In this exercise we work with 15 crystals with the spinel structure, whose volume per atom and elastic constant C11 were computed at the SevenNet-0 level in SevenNet.

| crystal | volume per atom (Å³) | C11 (GPa) |
|---|---|---|
| La2CdS4 | 29.45 | 69.2 |
| LiMn2Te4 | 27.59 | 20.3 |
| Al2CdS4 | 19.95 | 103.5 |
| MgAl2S4 | 19.10 | 102.2 |
| ZnAl2S4 | 18.35 | 116.1 |
| Cr2NiS4 | 16.21 | 113.5 |
| Ni2CuS4 | 15.52 | 138.5 |
| In2FeO4 | 13.45 | 162.7 |
| Sc2CdO4 | 13.43 | 182.9 |
| MgIn2O4 | 13.30 | 177.5 |
| ZnIn2O4 | 13.25 | 184.3 |
| CaRh2O4 | 12.90 | 148.4 |
| Sc2ZnO4 | 12.28 | 208.6 |
| ZnGa2O4 | 10.81 | 214.7 |
| ZnAl2O4 | 9.77 | 261.1 |

As a rule, though not without exceptions, a higher elastic constant C11 goes with a smaller volume per atom in this table. Compare Sc2CdO4 with CaRh2O4. With 182.9 GPa against 148.4 GPa, Sc2CdO4 has the higher elastic constant C11, and still its volume per atom is larger: 13.43 Å³ against 12.90 Å³. Along ZnAl2O4 261.1 GPa, ZnGa2O4 214.7 GPa, ZnIn2O4 184.3 GPa, where one element moves down its group, the elastic constant C11 goes down with each step.